The maximum zone-centre phonon frequency without LO shift and mean nearest-neighbour distance of crystals that contain gallium

This table contains the maximum zone-centre phonon frequency without LO shift and mean nearest-neighbour distance of 8 crystals that contain gallium. All values were obtained from calculations with PBE in VASP.

| crystal | structure | max. phonon at Γ, no LO shift (cm⁻¹) | mean nearest-neighbour distance (Å) |
|---|---|---|---|
| AlGa4P5 | I-4m2 | 444.8 | 2.38 |
| Ga2SeO2 | I4/mmm | 613.7 | 2.23 |
| GaIn2SbAs2 | P-3m1 | 134.1 | 2.83 |
| AlGaCu2Se4 | P-3m1 | 357.9 | 2.35 |
| AlGaIn2As4 | Pmm2 | 327.4 | 2.56 |
| AlGaN2O8 | C2 | 976.0 | 1.46 |
| AlGa3As2P2 | Cm | 414.7 | 2.41 |
| AlGa2BiAs2 | I-4m2 | 331.8 | 2.56 |

The mean nearest-neighbour distance ranges from 1.46 Å for AlGaN2O8 to 2.83 Å for GaIn2SbAs2. Crystals with a larger mean nearest-neighbour distance tend to have a lower maximum zone-centre phonon frequency without LO shift, although the relation is not strict. The tendency does not hold for AlGa4P5 and AlGaCu2Se4. The mean nearest-neighbour distance is 2.38 Å for AlGa4P5 and 2.35 Å for AlGaCu2Se4, but the maximum zone-centre phonon frequency without LO shift of AlGa4P5, 444.8 cm⁻¹, is higher than the 357.9 cm⁻¹ of AlGaCu2Se4.